Calculated band gap and mean nearest-neighbour distance of crystals that contain sulfur

We report here the band gap and mean nearest-neighbour distance of 8 crystals that contain sulfur, each calculated with PBEsol in VASP.

```
crystal              band gap (eV)  mean nearest-neighbour distance (Å)
NiPtS2 (Pmmm)                 0.00                               2.2011
Cu2S (antifluorite)           0.00                               2.3719
CoCu2GeS4 (I-42m)             0.00                               2.2281
SnSO4 (Cmmm)                  0.00                               1.9585
Li2In2Te3S (C2)               1.38                               2.5570
Li3AlGa2S6 (C2/m)             1.43                               2.4682
Cd2Bi2S4IBr (Cm)              1.67                               2.6505
BaNa4S2Br2 (P4/mmm)           2.06                               2.8118
```

Across the table, band gap and mean nearest-neighbour distance broadly rise together. For Li3AlGa2S6 and Li2In2Te3S, the trend does not hold: the band gap is 1.43 eV for Li3AlGa2S6 and 1.38 eV for Li2In2Te3S, whereas the mean nearest-neighbour distance is 2.4682 Å and 2.5570 Å, respectively, so the mean nearest-neighbour distance of Li3AlGa2S6 is smaller.

It is common for band gaps from PBEsol to come out smaller than measured ones.